# Point defects in crystals that contain beryllium: calculated defect formation energy, outward shift of the neighbours and density of states near the Fermi level

For 11 point defects in crystals that contain beryllium, the table shows the defect formation energy, outward shift of the neighbours and density of states near the Fermi level. These were obtained from PBEsol calculations in GPAW.

| crystal | crystal structure | defect | defect formation energy (eV) | mean outward shift of neighbours (Å) | DOS within 0.4 eV of the Fermi level (states/eV per atom) |
|---|---|---|---|---|---|
| TaVBe2B2 | P-6m2 | Ta-on-Be antisite, cell of 24 atoms | 6.8 | 0.10 | 0.38 |
| BeCo2Si | Heusler | Co-on-Be antisite, cell of 32 atoms | 1.9 | 0.04 | 0.61 |
| Be4GaRe | F-43m | Ga vacancy, cell of 23 atoms | 2.1 | 0.00 | 0.40 |
| TiBe12 | I4/mmm | Be vacancy (10-fold site), cell of 25 atoms | 1.6 | -0.02 | 0.22 |
| CaBe2Ge2 | P4/nmm | Be vacancy (4-fold site), cell of 29 atoms | 0.9 | -0.04 | 0.22 |
| TaBe12 | I4/mmm | Be vacancy (12-fold site), cell of 25 atoms | 1.7 | 0.01 | 0.19 |
| Ta2Be | I4/mcm | Be-on-Ta antisite, cell of 24 atoms | 2.1 | 0.00 | 0.69 |
| YNbBe2Si2 | P-3m1 | Si-on-Nb antisite, +2% biaxial strain in the (0001) plane, cell of 24 atoms | 3.2 | -0.02 | 0.32 |
| Ti3Be2Ga | P-3m1 | Be-on-Ti antisite (next to 6 Be, 2 Ga and 6 Ti), cell of 36 atoms | 0.4 | -0.10 | 0.63 |
| MnBe2 | P6_3/mmc | Be vacancy (site 1 of 2), cell of 35 atoms | 2.0 | -0.06 | 0.63 |
| BeGeAsP | R3m | Be-on-Ge antisite, cell of 28 atoms | 0.2 | -0.16 | 0.19 |

Of all crystals in the table, the Ta-on-Be antisite in TaVBe2B2 has the highest defect formation energy, at 6.8 eV. The lowest defect formation energy belongs to the Be-on-Ge antisite in BeGeAsP, at 0.2 eV. The outward shift of the neighbours and the defect formation energy tend to rise together. Where the outward shift of the neighbours is larger, the defect formation energy is mostly higher too. The Co-on-Be antisite in BeCo2Si and the Si-on-Nb antisite in YNbBe2Si2 go against this tendency. The outward shift of the neighbours of the Co-on-Be antisite in BeCo2Si is larger, 0.04 Å against -0.02 Å. Yet its defect formation energy is lower, 1.9 eV against 3.2 eV. The 3 crystals that contain tantalum have a mean defect formation energy of 3.5 eV. For the others, the mean is 1.5 eV. The pure elements serve as the source and sink of atoms. The defects themselves are neutral.